# Results for crystals of space group Cm: volume per atom and effective electron mass

The table gives volume per atom and effective electron mass for 8 crystals of space group Cm, calculated with r2SCAN in VASP.

```json
[
  {"crystal": "AlGa4Sb2As3", "volume per atom (Å³)": 25.12, "electron mass (mₑ)": 0.055},
  {"crystal": "Zn3CdTeSe2S", "volume per atom (Å³)": 24.73, "electron mass (mₑ)": 0.132},
  {"crystal": "AlGa5As6", "volume per atom (Å³)": 22.77, "electron mass (mₑ)": 0.078},
  {"crystal": "Si5Ge6Sn", "volume per atom (Å³)": 22.39, "electron mass (mₑ)": 0.277},
  {"crystal": "Ga4In2AsP5", "volume per atom (Å³)": 22.38, "electron mass (mₑ)": 0.118},
  {"crystal": "LaLu5Sc2O12", "volume per atom (Å³)": 13.41, "electron mass (mₑ)": 3.303},
  {"crystal": "Al3InN4", "volume per atom (Å³)": 11.57, "electron mass (mₑ)": 0.260},
  {"crystal": "TaNb3N4", "volume per atom (Å³)": 10.86, "electron mass (mₑ)": 0.492}
]
```

A larger volume per atom tends to go with a smaller effective electron mass, though not in every case. Zn3CdTeSe2S and AlGa5As6 are an exception. The volume per atom of Zn3CdTeSe2S, 24.73 Å³, exceeds that of AlGa5As6, 22.77 Å³, yet the effective electron mass of Zn3CdTeSe2S is larger: 0.132 mₑ against 0.078 mₑ. The smallest effective electron mass is that of AlGa4Sb2As3, 0.055 mₑ. The largest is that of LaLu5Sc2O12, 3.303 mₑ.